This table gathers 9 crystals of space group R-3m that contain sulfur and gives the formation energy, band gap and volume per atom of each, as PBEsol predicts them in GPAW. Band gaps from PBEsol usually come out smaller than measured ones.

| crystal | formation energy (eV/atom) | band gap (eV) | volume per atom (Å³) |
|---|---|---|---|
| Rh3Sn2S2 | -0.554 | 0.00 | 17.44 |
| Pb2TeS | -0.442 | 0.34 | 29.16 |
| Pd3Pb2S2 | -0.441 | 0.00 | 20.08 |
| ZrTiS4 | -1.222 | 0.00 | 17.09 |
| CuSbS2 | -0.167 | 0.00 | 18.14 |
| Sr2SO | -2.393 | 2.28 | 21.43 |
| CuInS2 | -0.388 | 0.96 | 22.43 |
| Rh3Pb2S2 | -0.408 | 0.00 | 18.56 |
| Na6CS | 0.242 | 0.00 | 19.36 |

The volume per atom ranges from 17.09 Å³ for ZrTiS4 up to 29.16 Å³ for Pb2TeS. Where the volume per atom is larger, the band gap tends to be larger too. With a volume per atom of 29.16 Å³, Pb2TeS outranks Sr2SO at 21.43 Å³. Its band gap, however, comes out smaller: 0.34 eV for Pb2TeS against 2.28 eV for Sr2SO. The mean volume per atom reaches 22.60 Å³ in the 3 crystals that contain lead and 19.32 Å³ in the remaining crystals.